The table below lists the mean nearest-neighbour distance and surface energy of 11 films that contain carbon, calculated with PET-MAD-S 1.6 in UPET.

```json
[
  {"crystal": "Ge2Sn3C(11-20)", "crystal structure": "P3m1", "film": "8.1 Å", "mean nearest-neighbour distance (Å)": 2.4043, "surface energy (J/m²)": 0.65},
  {"crystal": "TiNbInC(11-20)", "crystal structure": "P-6m2", "film": "6.3 Å", "mean nearest-neighbour distance (Å)": 2.2884, "surface energy (J/m²)": 2.33},
  {"crystal": "TaNb2CN2(001)", "crystal structure": "Immm", "film": "9.5 Å", "mean nearest-neighbour distance (Å)": 2.1351, "surface energy (J/m²)": 1.82},
  {"crystal": "Si3Ge2C(11-20)", "crystal structure": "P3m1", "film": "9.1 Å", "mean nearest-neighbour distance (Å)": 2.1285, "surface energy (J/m²)": 0.72},
  {"crystal": "Ta6C2N(11-20)", "crystal structure": "P312", "film": "5.4 Å", "mean nearest-neighbour distance (Å)": 2.0953, "surface energy (J/m²)": 3.66},
  {"crystal": "HfTiCN(11-20)", "crystal structure": "R3m", "film": "7.9 Å", "mean nearest-neighbour distance (Å)": 2.0944, "surface energy (J/m²)": 3.55},
  {"crystal": "WMoC(001)", "crystal structure": "P2_12_12", "film": "12.0 Å", "mean nearest-neighbour distance (Å)": 2.0762, "surface energy (J/m²)": 3.43},
  {"crystal": "ScGa3C3(11-20)", "crystal structure": "P-6m2", "film": "8.6 Å", "mean nearest-neighbour distance (Å)": 2.0013, "surface energy (J/m²)": 0.02},
  {"crystal": "TiSiC2(11-20)", "crystal structure": "P3m1", "film": "9.7 Å", "mean nearest-neighbour distance (Å)": 1.8852, "surface energy (J/m²)": 2.12},
  {"crystal": "LaB5C(110)", "crystal structure": "P4mm", "film": "8.8 Å", "mean nearest-neighbour distance (Å)": 1.8195, "surface energy (J/m²)": 2.12},
  {"crystal": "RbC8(10-10)", "crystal structure": "P6/mmm", "film": "12.9 Å", "mean nearest-neighbour distance (Å)": 1.6149, "surface energy (J/m²)": 2.62}
]
```

The surface energy ranges from 0.02 J/m² for ScGa3C3(11-20) to 3.66 J/m² for Ta6C2N(11-20). The surface energy and the mean nearest-neighbour distance show no clear relation in this table. A mean surface energy of 3.01 J/m² is found for the 3 crystals that contain nitrogen, compared with 1.75 J/m² for all other entries.